### Computed density of states near the Fermi level, Fermi velocity and volume per atom for crystals of two elements

The following table holds calculated density of states near the Fermi level, Fermi velocity and volume per atom for 11 crystals of two elements. The unnamed code was used with r2SCAN+SOC for all of them.

```
crystal	structure	DOS within 0.2 eV of the Fermi level (states/eV per atom)	mean Fermi velocity (×10⁵ m/s)	volume per atom (Å³)
PtSn	NiAs type	0.351	9.98	20.2
AsTe2	CdI2 type	0.623	9.39	28.1
PtBi	NiAs type	0.477	8.04	23.0
PtSb	NiAs type	0.449	7.24	20.9
VW3	Fm-3m	0.383	7.03	15.2
PdTe	NiAs type	0.492	5.52	21.8
NiTe2	CdI2 type	0.532	5.24	23.5
V2Mo	I4/mmm	1.174	3.99	13.9
ThPb	P4/mmm	0.494	3.83	30.0
ThPb	I4_1/amd	0.886	3.61	30.7
ThBi	CsCl type	1.108	3.35	30.5
```

As a rule, a higher Fermi velocity goes with a lower density of states near the Fermi level in this table. Not every pair follows the trend. For AsTe2, the Fermi velocity is 9.39 ×10⁵ m/s and the density of states near the Fermi level is 0.623 states/eV per atom. For VW3, they are 7.03 ×10⁵ m/s and 0.383 states/eV per atom. So AsTe2 has the higher Fermi velocity but the higher density of states near the Fermi level. V2Mo and ThPb (I4_1/amd) also depart from the tendency: V2Mo has the higher Fermi velocity (3.99 ×10⁵ m/s against 3.61 ×10⁵ m/s), yet its density of states near the Fermi level is higher (1.174 states/eV per atom against 0.886 states/eV per atom). V2Mo has the highest density of states near the Fermi level, with 1.174 states/eV per atom. PtSn has the lowest, with 0.351 states/eV per atom.